The band gaps of 6 crystals of space group Imm2 that contain arsenic were calculated with PBE by means of CP2K. The values are reported in the table below. The crystal structures had been relaxed beforehand with PBEsol. It should be borne in mind that the mean atomic mass is determined by the chemical formula alone and was not calculated.

| crystal | band gap (eV) | mean atomic mass (u) |
|---|---|---|
| Al4GaAs5 | 1.469 | 55 |
| Al5As2P3 | 1.339 | 38 |
| Ga5As2P3 | 1.146 | 59 |
| In5As2P3 | 0.165 | 82 |
| Ta2AsP | 0.000 | 117 |
| Ga2In3AsN4 | 0.000 | 61 |

Crystals with a larger band gap tend to have a lower mean atomic mass. Comparison of Al4GaAs5 with Al5As2P3 shows a departure from this pattern. The band gap of Al4GaAs5 is larger (1.469 eV compared with 1.339 eV), whereas its mean atomic mass is higher (55 u compared with 38 u). In the series Al5As2P3 1.339 eV, Ga5As2P3 1.146 eV, In5As2P3 0.165 eV, in which a single element is replaced by the next one down its group, the band gap falls at each step.